Computed shear modulus, band gap and volume per atom for a set of crystals that contain calcium

For each of 10 crystals that contain calcium, we calculated the shear modulus, band gap and volume per atom with rev-vdW-DF2, using CP2K, and the results are collected in the table below.

| crystal | structure | shear modulus (GPa) | band gap (eV) | volume per atom (Å³) |
|---|---|---|---|---|
| CaGeO3 | cubic perovskite | 118 | 0.20 | 10.9 |
| CaO | rock salt | 79 | 3.67 | 14.0 |
| CaHfAs2 | R-3m | 51 | 0.00 | 22.8 |
| CaYAsS | P4/mmm | 50 | 0.00 | 23.8 |
| CaAl2 | cubic Laves | 41 | 0.00 | 21.4 |
| CaYSbS | P4/mmm | 40 | 0.00 | 26.9 |
| SrCaAsCl | Pmmm | 27 | 0.00 | 28.7 |
| Ca3Te2Se | P-6m2 | 26 | 1.56 | 30.4 |
| CaTe | rock salt | 26 | 1.47 | 32.1 |
| Rb2Ca2BrCl5 | Cmmm | 14 | 4.53 | 31.7 |

If you sort the table by volume per atom, you will find that a larger volume per atom generally means a lower shear modulus. One exception is worth pointing out: CaHfAs2 has a larger volume per atom than CaAl2 (22.8 Å³ against 21.4 Å³), but its shear modulus is higher, 51 GPa compared with 41 GPa. Of all the crystals in the table, CaGeO3 has the highest shear modulus, at 118 GPa, and Rb2Ca2BrCl5 the lowest shear modulus, at 14 GPa.

It should be kept in mind that these calculations cannot show whether each crystal can be made. Some exist only on paper.